### Computed Fermi velocity, net spin moment per atom, volume per atom and density for crystals that contain tin

For 11 crystals that contain tin, the table lists the Fermi velocity, net spin moment per atom, volume per atom and density as computed with PBE. I ran all calculations in CP2K.

| crystal | mean Fermi velocity (×10⁵ m/s) | net moment per atom (μB) | volume per atom (Å³) | density (g/cm³) |
|---|---|---|---|---|
| VCo2Sn (Heusler) | 1.78 | 0.75 | 13.802 | 8.648 |
| Ti3Sn (Fm-3m) | 2.15 | 0.42 | 18.178 | 5.990 |
| TiSn (P-3m1) | 2.66 | 0.56 | 24.691 | 5.601 |
| CoSnN2 (P3m1) | 3.21 | 0.55 | 13.476 | 6.335 |
| FeRu2Sn (Heusler) | 3.64 | 1.04 | 15.392 | 10.160 |
| MnRh2Sn (Heusler) | 4.20 | 1.21 | 15.957 | 9.872 |
| MnNi2Sn (Heusler) | 4.74 | 1.06 | 14.258 | 8.474 |
| FeSn2 (P4/mmm) | 4.81 | 0.68 | 21.618 | 7.509 |
| Li2MnSn (Heusler) | 5.64 | 1.09 | 17.317 | 4.495 |
| MnAg2Sn (Heusler) | 7.49 | 1.06 | 19.182 | 8.427 |
| MnAuSn (half-Heusler) | 8.32 | 1.38 | 21.944 | 9.348 |

- Of all entries, MnAuSn has the largest net spin moment per atom (1.38 μB) and Ti3Sn the smallest (0.42 μB).
- A higher Fermi velocity mostly goes along with a larger net spin moment per atom in this set.
- An exception is found for CoSnN2 and VCo2Sn: the Fermi velocity of CoSnN2 is higher (3.21 ×10⁵ m/s against 1.78 ×10⁵ m/s), yet its net spin moment per atom is smaller (0.55 μB against 0.75 μB).
- I find another exception in MnAg2Sn and MnRh2Sn. With 7.49 ×10⁵ m/s against 4.20 ×10⁵ m/s, MnAg2Sn has the higher Fermi velocity, but its net spin moment per atom is smaller than that of MnRh2Sn, at 1.06 μB compared with 1.21 μB.
- I find a mean net spin moment per atom of 1.16 μB for the 5 crystals that contain manganese, and of 0.67 μB for all others.